Data set on crystals that contain sulfur: elastic constant C44, minimum optical phonon frequency and Young's modulus

Calculated values of elastic constant C44, minimum optical phonon frequency and Young's modulus are given for 12 crystals that contain sulfur. All calculations were carried out in VASP 6.6.1 at the PBE level.

| crystal | C44 (GPa) | min. optical phonon at Γ (cm⁻¹) | Young's modulus (GPa) |
|---|---|---|---|
| CsLiS (P6_3/mmc) | 14.00 | 41.7 | 39.07 |
| Al2CuAgS4 (I-4) | 35.54 | 51.9 | 72.61 |
| Cd6TeSe2S3 (P31m) | 12.89 | 37.3 | 41.03 |
| Zn2HgTe2S (P3m1) | 16.65 | 24.2 | 45.68 |
| Cd4Te2SeS (P3m1) | 11.69 | 26.9 | 37.21 |
| Mg4Se3S (Pm-3m) | 44.96 | 81.4 | 107.15 |
| CdSn2S3 (P-3m1) | 24.61 | 43.2 | 61.59 |
| BaNa2S2 (P-3m1) | 23.31 | 96.4 | 51.33 |
| ZnHg2Te2S (P3m1) | 13.61 | 19.2 | 20.74 |
| Cu3AuSO (R3m) | 4.58 | 27.7 | 12.91 |
| BeHgS2 (R3m) | 28.81 | 58.0 | 71.37 |
| ZnPbS2 (R-3m) | 23.92 | −53.7 | 41.59 |

- The elastic constants C44 range from 4.58 GPa for Cu3AuSO to 44.96 GPa for Mg4Se3S.
- A broad positive relation between elastic constant C44 and Young's modulus is observed: a higher elastic constant C44 mostly goes with a higher Young's modulus.
- Compare CsLiS and Cd6TeSe2S3: the elastic constant C44 is higher for CsLiS (14.00 GPa against 12.89 GPa), whereas the Young's modulus of CsLiS is lower (39.07 GPa against 41.03 GPa). This does not follow the tendency.
- The 4 crystals that contain tellurium have a mean elastic constant C44 of 13.71 GPa, against 24.97 GPa for the rest.

Negative frequencies in the table below stand for imaginary phonon modes. A structure with such modes is not stable in the form in which it was computed.